**Maximum shift of a host atom and defect formation energy for a set of hydrogen interstitials in crystals that contain tin**

Calculated maximum shift of a host atom and defect formation energy are given for 10 hydrogen interstitials in crystals that contain tin, using PBE as implemented in the unnamed plane-wave code.

```
crystal     crystal structure                            defect  max. shift of a host atom (Å)  defect formation energy (eV)
Mo6SnS8                   R-3  H interstitial, cell of 31 atoms                            0.3                          0.50
Si4SnC5                  P3m1  H interstitial, cell of 41 atoms                            0.3                          1.91
Cs2SnCl6                Fm-3m  H interstitial, cell of 37 atoms                            0.8                          1.05
SnS2                    I-42d  H interstitial, cell of 31 atoms                            0.5                          0.86
AuPdSn8                  C222  H interstitial, cell of 31 atoms                            0.4                          0.71
SiGe5Sn6                   Cm  H interstitial, cell of 25 atoms                            0.6                          0.98
SiGe4SnN8                 R3m  H interstitial, cell of 29 atoms                            0.4                          1.38
Si7Ge6Sn                  R3m  H interstitial, cell of 43 atoms                            0.5                          1.46
Si3Ge10Sn3               Imm2  H interstitial, cell of 33 atoms                            0.5                          1.07
Si2Ge13Sn                P3m1  H interstitial, cell of 65 atoms                            0.6                          1.19
```

Across the set, defect formation energy spans 0.50 eV (the H interstitial in Mo6SnS8) to 1.91 eV (the H interstitial in Si4SnC5). Within this table, defect formation energy gives little indication of maximum shift of a host atom.

The defects considered are neutral. Their energies are given for atoms exchanged with the pure elements.